The table lists 10 crystals of space group I-4 with their elastic constant C11, volume per atom and elastic constant C33. All values were calculated with MACE-MPA-0+D3(BJ) in MACE.

```json
[
  {"crystal": "HfTiGe2O8", "C11 (GPa)": 422, "volume per atom (Å³)": 9.966, "C33 (GPa)": 280.7},
  {"crystal": "SiGeSn2O8", "C11 (GPa)": 386, "volume per atom (Å³)": 10.223, "C33 (GPa)": 228.0},
  {"crystal": "Ca2SiGeN4", "C11 (GPa)": 318, "volume per atom (Å³)": 12.478, "C33 (GPa)": 127.3},
  {"crystal": "Sc2TaNbO8", "C11 (GPa)": 180, "volume per atom (Å³)": 11.018, "C33 (GPa)": 216.6},
  {"crystal": "Be2SiGeP4", "C11 (GPa)": 144, "volume per atom (Å³)": 16.563, "C33 (GPa)": 141.9},
  {"crystal": "KLaAu4O8", "C11 (GPa)": 117, "volume per atom (Å³)": 14.308, "C33 (GPa)": 228.8},
  {"crystal": "Mg4NbAlO8", "C11 (GPa)": 100, "volume per atom (Å³)": 12.773, "C33 (GPa)": 113.5},
  {"crystal": "Al4InSb4P", "C11 (GPa)": 88, "volume per atom (Å³)": 27.608, "C33 (GPa)": 78.2},
  {"crystal": "NaLiIn2Se4", "C11 (GPa)": 44, "volume per atom (Å³)": 27.821, "C33 (GPa)": 41.7},
  {"crystal": "Al2AsPO8", "C11 (GPa)": 38, "volume per atom (Å³)": 15.918, "C33 (GPa)": 52.5}
]
```

The elastic constant C33 reaches its maximum for HfTiGe2O8 and its minimum for NaLiIn2Se4. The two values are 280.7 GPa and 41.7 GPa. On the whole, the elastic constant C11 is higher where the elastic constant C33 is higher. This is a tendency, not a law.

Not every pair follows this. KLaAu4O8 has an elastic constant C33 of 228.8 GPa, and Ca2SiGeN4 one of 127.3 GPa. The elastic constant C11 of KLaAu4O8 is lower, however, at 117 GPa compared with 318 GPa. A similar elastic constant C33 does not imply a similar elastic constant C11. For SiGeSn2O8 the values are 228.0 GPa and 386 GPa. For KLaAu4O8 they are 228.8 GPa and 117 GPa.